The bulk modulus and lattice parameter c in this table came from SevenNet-0 calculations run in SevenNet, one for each of the 10 crystals of space group P422.

| crystal | bulk modulus (GPa) | c (Å) |
|---|---|---|
| CoCuW8Si2 | 296.69 | 4.9499 |
| CoPtW8Si2 | 268.76 | 4.9762 |
| CoPdW8Si2 | 262.43 | 5.0021 |
| Nb8Ni2SiSn | 194.96 | 5.2747 |
| TiAl8CoCu2 | 98.73 | 4.8666 |
| Th8CdCu3 | 75.86 | 5.6549 |
| Th8Cd3Cu | 72.21 | 5.7549 |
| In8Cu2AgAu | 52.10 | 5.5502 |
| In8NiAg3 | 51.65 | 5.8496 |
| In8Ni3Ag | 51.03 | 5.6360 |

- Crystals whose lattice parameter c was larger usually had a bulk modulus that was lower, with some exceptions.
- One exception was CoPtW8Si2 against TiAl8CoCu2. CoPtW8Si2 had the larger lattice parameter c (4.9762 Å against 4.8666 Å), yet its bulk modulus was higher, 268.76 GPa against 98.73 GPa.
- Another case like that was Th8CdCu3 versus In8Cu2AgAu. The lattice parameter c of Th8CdCu3 came out at 5.6549 Å and that of In8Cu2AgAu at 5.5502 Å, so Th8CdCu3 was ahead there, but the bulk modulus of Th8CdCu3 was higher at 75.86 GPa, compared with 52.10 GPa for In8Cu2AgAu.
- We grouped together the 3 crystals that contain tungsten. Their bulk modulus averaged 275.96 GPa, while the other crystals averaged 85.22 GPa.
- Looking down the bulk modulus column, CoCuW8Si2 came out on top with 296.69 GPa, while In8Ni3Ag was at the other end with 51.03 GPa.